## Table of effective electron mass, density, maximum zone-centre phonon frequency without LO shift and band gap for crystals that contain carbon

Calculations with PBEsol in Quantum ESPRESSO 7.5 supplied the effective electron mass, density, maximum zone-centre phonon frequency without LO shift and band gap shown below for 7 crystals that contain carbon.

| crystal | electron mass (mₑ) | density (g/cm³) | max. phonon at Γ, no LO shift (cm⁻¹) | band gap (eV) |
|---|---|---|---|---|
| NaPCO (R3m) | 1.518 | 1.595 | 1824 | 2.620 |
| CuCSN (P6_3mc) | 0.769 | 3.052 | 2205 | 1.856 |
| Na2PdC2 (P-3m1) | 0.211 | 3.262 | 1862 | 0.731 |
| CO2 (P3_221) | 1.083 | 3.401 | 1175 | 6.136 |
| Mg2Ag2CS (P4mm) | 0.120 | 4.906 | 569 | 0.356 |
| Si3PbC4 (P3m1) | 0.343 | 5.844 | 906 | 0.410 |
| GePbC2 (P-4m2) | 0.065 | 8.528 | 633 | 0.448 |

As a rule, though not without exceptions, the crystals whose density is higher have the lower maximum zone-centre phonon frequency without LO shift. One exception is CuCSN: its density of 3.052 g/cm³ is higher than the 1.595 g/cm³ of NaPCO, but its maximum zone-centre phonon frequency without LO shift, 2205 cm⁻¹, is higher than that of NaPCO, 1824 cm⁻¹. In this table the highest maximum zone-centre phonon frequency without LO shift belongs to CuCSN (2205 cm⁻¹) and the lowest to Mg2Ag2CS (569 cm⁻¹).

As a rule, PBEsol gives band gaps smaller than the measured values.